### Band gaps in crystals that contain oxygen

For 10 crystals that contain oxygen I give here the band gaps. The values come from my own calculations with HSE03, run in the unnamed plane-wave code. The structures used here had been relaxed beforehand with PBE, not with the method of the calculations themselves. The column of mean atomic mass needs no calculation, since the formula fixes it.

```
crystal	mean atomic mass (u)	band gap (eV)
MgZnO2 (Cmmm)	30.4	3.409
HfO2 (P2_1/c)	70.2	5.415
Lu4NbAlO10 (Cc)	61.2	4.820
RhIr3O8 (P2/m)	67.3	0.000
Ba4ZrHf2PbO12 (I4/mmm)	69.8	3.478
Nb2O5 (C2/m)	38.0	3.753
BaTi3Pb2O9 (P3m1)	56.0	3.621
V2Tl4O7 (P-3m1)	79.3	3.243
MgZnSi4O10 (Amm2)	22.6	5.260
MoO3 (P6/mmm)	36.0	0.620
```

In this table the band gap and the mean atomic mass show no clear relation. The band gap ranges from 0.000 eV for RhIr3O8 to 5.415 eV for HfO2.